The following 10 crystals that contain scandium were calculated with PBEsol in ABINIT 10.8.3, and the table gives their minimum direct gap, mean nearest-neighbour distance and effective hole mass. The column of mean atomic mass is included for reference and is determined by composition alone.

| crystal | mean atomic mass (u) | minimum direct gap (eV) | mean nearest-neighbour distance (Å) | hole mass (mₑ) |
|---|---|---|---|---|
| ScAl2InN4 (P4mm) | 33.72 | 0.74 | 2.016 | 0.55 |
| YScGaN3 (Imm2) | 40.93 | 1.56 | 2.190 | 0.56 |
| ScAlIn2N4 (R-3m) | 44.70 | 1.77 | 2.202 | 0.58 |
| RbScHf2O6 (P4/mmm) | 58.34 | 1.80 | 2.108 | 1.91 |
| ScBN2 (P3m1) | 20.95 | 1.97 | 1.687 | 0.98 |
| KScTi2O6 (I-42m) | 27.58 | 2.09 | 2.036 | 1.05 |
| ScAl2GaN4 (R3m) | 28.08 | 2.27 | 2.083 | 0.70 |
| ScInN2 (R-3m) | 46.95 | 2.52 | 2.261 | 0.41 |
| ScAlN2 (P-4m2) | 24.99 | 2.85 | 1.970 | 1.87 |
| YScH6O6 (P-6) | 16.85 | 4.10 | 1.163 | 1.05 |

There is a tendency for the mean atomic mass to be higher in crystals whose mean nearest-neighbour distance is larger, with some exceptions. ScAlIn2N4 and RbScHf2O6 do not follow this tendency. ScAlIn2N4 has the larger mean nearest-neighbour distance (2.202 Å against 2.108 Å), but its mean atomic mass (44.70 u) is lower than that of RbScHf2O6 (58.34 u). The mean nearest-neighbour distance of RbScHf2O6 (2.108 Å) is close to that of ScAl2GaN4 (2.083 Å), while their mean atomic masses differ markedly: 58.34 u against 28.08 u. At the upper end of the mean nearest-neighbour distance range is ScInN2 with 2.261 Å. At the lower end is YScH6O6 with 1.163 Å.